# Computed distance to the site's neighbours and change in volume per atom of antimony-doped crystals

For 11 antimony-doped crystals, we calculated the distance to the site's neighbours and change in volume per atom with PBE, using the unnamed code. The results are collected in the table.

| crystal | crystal structure | defect | mean distance to neighbours (Å) | change in volume (%) |
|---|---|---|---|---|
| LaIrGe3 | I4mm | Sb-doped, cell of 25 atoms | 2.5656 | 2.0 |
| SiGe6 | C2/m | Sb-doped, cell of 28 atoms | 2.6659 | 3.2 |
| GeSn | R-3m | Sb-doped, cell of 28 atoms | 2.8133 | 0.5 |
| Te | P3_221 | Sb-doped, cell of 27 atoms | 2.9498 | -1.0 |
| Ge7Sn | Amm2 | Sb-doped, cell of 32 atoms | 2.6763 | 0.9 |
| GaP | zinc blende | Sb-doped, cell of 54 atoms | 2.5701 | 1.4 |
| HfTiPb2O6 | I4mm | Sb-doped, cell of 40 atoms | 2.6249 | 0.0 |
| TeSe | C2 | Sb-doped, cell of 36 atoms | 2.6972 | -0.8 |
| Zn3CdS4 | P3m1 | Sb-doped, cell of 32 atoms | 2.6910 | 1.3 |
| Si2GeSnC2 | P3m1 | Sb-doped, cell of 54 atoms | 2.4698 | 0.9 |
| Si4GeC5 | R3m | Sb-doped, cell of 40 atoms | 2.0861 | 2.3 |

The distance to the site's neighbours ranges from 2.0861 Å for Sb-doped Si4GeC5 to 2.9498 Å for Sb-doped Te. Crystals with a larger distance to the site's neighbours tend to have a smaller change in volume per atom. Not every pair fits. Take Sb-doped SiGe6 (distance to the site's neighbours 2.6659 Å, change in volume per atom 3.2 %) and Sb-doped Si2GeSnC2 (distance to the site's neighbours 2.4698 Å, change in volume per atom 0.9 %): Sb-doped SiGe6 has the larger distance to the site's neighbours, yet its change in volume per atom is larger.